Here we look at 6 crystals of space group P3m1. Their net spin moment per atom, degree of spin polarisation near the Fermi level and volume per atom were calculated with rVV10, using VASP 6.6.1, and are collected in the table.

| crystal | net moment per atom (μB) | degree of spin polarisation (%) | volume per atom (Å³) |
|---|---|---|---|
| ReMoSe3S | 0.030 | 4 | 20.40 |
| In3Co2Au3 | 0.366 | 30 | 21.59 |
| ReWTe2Se2 | 0.117 | 39 | 24.23 |
| TiSi3SnC3 | 0.038 | 39 | 13.68 |
| Cd2FeBr5Cl | 0.444 | 100 | 27.29 |
| Mg2FeBr5Cl | 0.444 | 100 | 25.52 |

On the whole, a larger volume per atom goes with a larger net spin moment per atom in this table. Check ReMoSe3S and TiSi3SnC3 for yourself. ReMoSe3S has the larger volume per atom (20.40 Å³, against 13.68 Å³ for TiSi3SnC3), yet its net spin moment per atom (0.030 μB) is smaller than that of TiSi3SnC3 (0.038 μB). Looking down the volume per atom column, the largest value belongs to Cd2FeBr5Cl (27.29 Å³) and the smallest to TiSi3SnC3 (13.68 Å³).